Entries: 10 films with (10-10) faces. For each, mean nearest-neighbour distance and surface energy as calculated with PET-OMat-S (UPET).

```json
[
  {"crystal": "Ta2GaC(10-10)", "crystal structure": "P6_3/mmc", "film": "10.7 Å", "mean nearest-neighbour distance (Å)": 2.2995, "surface energy (J/m²)": 2.718},
  {"crystal": "Zr2HfCN2(10-10)", "crystal structure": "P-3m1", "film": "11.2 Å", "mean nearest-neighbour distance (Å)": 2.1853, "surface energy (J/m²)": 2.532},
  {"crystal": "Fe2Ni(10-10)", "crystal structure": "P-3m1", "film": "3.5 Å", "mean nearest-neighbour distance (Å)": 2.3039, "surface energy (J/m²)": 2.286},
  {"crystal": "BN(10-10)", "crystal structure": "wurtzite", "film": "15.5 Å", "mean nearest-neighbour distance (Å)": 1.5284, "surface energy (J/m²)": 2.069},
  {"crystal": "Al2CuIr(10-10)", "crystal structure": "P6_3mc", "film": "7.2 Å", "mean nearest-neighbour distance (Å)": 2.4900, "surface energy (J/m²)": 1.805},
  {"crystal": "MoN(10-10)", "crystal structure": "P6_3/mmc", "film": "5.0 Å", "mean nearest-neighbour distance (Å)": 2.1073, "surface energy (J/m²)": 1.556},
  {"crystal": "TiPdGe(10-10)", "crystal structure": "P-62m", "film": "3.8 Å", "mean nearest-neighbour distance (Å)": 2.5720, "surface energy (J/m²)": 1.518},
  {"crystal": "Mg2PtSi(10-10)", "crystal structure": "P6_3/mmc", "film": "11.1 Å", "mean nearest-neighbour distance (Å)": 2.5840, "surface energy (J/m²)": 1.346},
  {"crystal": "ZnS(10-10)", "crystal structure": "wurtzite", "film": "13.1 Å", "mean nearest-neighbour distance (Å)": 2.3123, "surface energy (J/m²)": 0.381},
  {"crystal": "GaSb(10-10)", "crystal structure": "wurtzite", "film": "3.7 Å", "mean nearest-neighbour distance (Å)": 2.6536, "surface energy (J/m²)": 0.345}
]
```

The highest surface energy belongs to Ta2GaC(10-10) (2.718 J/m²) and the lowest to GaSb(10-10) (0.345 J/m²). In most rows a higher surface energy goes with a smaller mean nearest-neighbour distance. Ta2GaC(10-10) and BN(10-10) go against the trend. Surface energy: 2.718 J/m² and 2.069 J/m². Mean nearest-neighbour distance: 2.2995 Å and 1.5284 Å, so the mean nearest-neighbour distance of Ta2GaC(10-10) is larger. One more deviation concerns Fe2Ni(10-10) and MoN(10-10). Of the two, Fe2Ni(10-10) has the higher surface energy, 2.286 J/m² to 1.556 J/m². Its mean nearest-neighbour distance (2.3039 Å) is nevertheless larger than that of MoN(10-10) (2.1073 Å).